## Calculated surface energy and mean nearest-neighbour distance of films that contain hafnium

The table below lists 10 films that contain hafnium with their surface energy and mean nearest-neighbour distance, all calculated with SevenNet-0 in SevenNet.

\begin{tabular}{lrrrr}
\hline
crystal & crystal structure & film & surface energy (J/m²) & mean nearest-neighbour distance (Å) \\
\hline
ZrHf(11-20) & WC type & 16.1 Å & 1.67 & 3.0433 \\
HfPbS3(010) & Pnma & 7.6 Å & 0.45 & 2.4640 \\
HfC(001) & rock salt & 7.0 Å & 1.80 & 2.2901 \\
Hf2SiC(100) & Imm2 & 7.7 Å & 1.98 & 2.1822 \\
HfTaC2(11-20) & R-3m & 9.6 Å & 2.90 & 2.1773 \\
HfTiN(100) & Cmmm & 10.4 Å & 1.75 & 2.1386 \\
CaHfO2F2(11-20) & R3m & 3.7 Å & 0.62 & 2.0667 \\
HfSnO4(010) & Cmmm & 13.8 Å & 1.05 & 2.0350 \\
HfO2(001) & rutile & 4.8 Å & 2.20 & 1.9943 \\
HfSiO4(010) & Cmmm & 13.1 Å & 1.10 & 1.8562 \\
\hline
\end{tabular}

I could not find a consistent link between the surface energy and the mean nearest-neighbour distance in these data.